Listed here are 7 lead-doped crystals that contain oxygen together with their substitution energy, maximum atomic spin moment and change in volume per atom, each obtained from a PBEsol calculation in Quantum ESPRESSO.

```json
[
  {"crystal": "SrLaGaO4", "crystal structure": "I4mm", "defect": "Pb-doped, cell of 35 atoms", "substitution energy (eV)": 4.9, "max. spin moment of an atom (μB)": 0.164, "change in volume (%)": 6.32},
  {"crystal": "Al3GaO6", "crystal structure": "R3", "defect": "Pb-doped, cell of 40 atoms", "substitution energy (eV)": 8.0, "max. spin moment of an atom (μB)": 0.142, "change in volume (%)": 3.49},
  {"crystal": "Na2TaO3", "crystal structure": "C2/m", "defect": "Pb-doped, cell of 36 atoms", "substitution energy (eV)": 4.4, "max. spin moment of an atom (μB)": 0.063, "change in volume (%)": 3.01},
  {"crystal": "SrLaAlO4", "crystal structure": "I4mm", "defect": "Pb-doped, cell of 35 atoms", "substitution energy (eV)": 8.8, "max. spin moment of an atom (μB)": 0.172, "change in volume (%)": 6.47},
  {"crystal": "YCuO2", "crystal structure": "R-3m", "defect": "Pb-doped, cell of 28 atoms", "substitution energy (eV)": 1.0, "max. spin moment of an atom (μB)": 0.061, "change in volume (%)": 1.28},
  {"crystal": "LiNbO3", "crystal structure": "R-3", "defect": "Pb-doped, cell of 40 atoms", "substitution energy (eV)": 4.1, "max. spin moment of an atom (μB)": 0.169, "change in volume (%)": 5.80},
  {"crystal": "Al3InO6", "crystal structure": "R3", "defect": "Pb-doped, cell of 40 atoms", "substitution energy (eV)": 8.0, "max. spin moment of an atom (μB)": 0.121, "change in volume (%)": 5.32}
]
```

- In general, the maximum atomic spin moment tends to be larger where the change in volume per atom is larger, though not in every case.
- For Pb-doped SrLaGaO4 (change in volume per atom 6.32 %, maximum atomic spin moment 0.164 μB) and Pb-doped LiNbO3 (change in volume per atom 5.80 %, maximum atomic spin moment 0.169 μB), the tendency fails: the larger change in volume per atom belongs to Pb-doped SrLaGaO4, yet its maximum atomic spin moment is smaller.
- The maximum atomic spin moment ranges from 0.061 μB for Pb-doped YCuO2 to 0.172 μB for Pb-doped SrLaAlO4.